# Crystals of space group P2 that contain oxygen compared by density, lattice parameter b and mean nearest-neighbour distance

Calculated values of density, lattice parameter b and mean nearest-neighbour distance for 9 crystals of space group P2 that contain oxygen follow. All runs used PET-OMAD-S+D3(BJ) in UPET 0.3.1.

```
crystal,density (g/cm³),b (Å),mean nearest-neighbour distance (Å)
HfTi3O8,6.0,5.49,1.881
NaInW2O8,7.3,5.80,1.898
LiInW2O8,7.5,5.77,1.882
InAgW2O8,8.2,5.83,1.905
MgZnW2O8,7.5,5.66,1.873
ZrGePbO6,4.0,6.46,1.839
SnSiO4,4.4,5.04,1.719
InCuW2O8,8.2,5.76,1.894
HfGePbO6,4.8,6.45,1.833
```

Crystals with a larger mean nearest-neighbour distance mostly have a higher density. One exception: NaInW2O8 has a larger mean nearest-neighbour distance than LiInW2O8 (1.898 Å against 1.882 Å), while its density is lower (7.3 g/cm³ against 7.5 g/cm³). The mean nearest-neighbour distance is largest for InAgW2O8 (1.905 Å) and smallest for SnSiO4 (1.719 Å). These results do not establish that each crystal can be made, and some of them exist only on paper.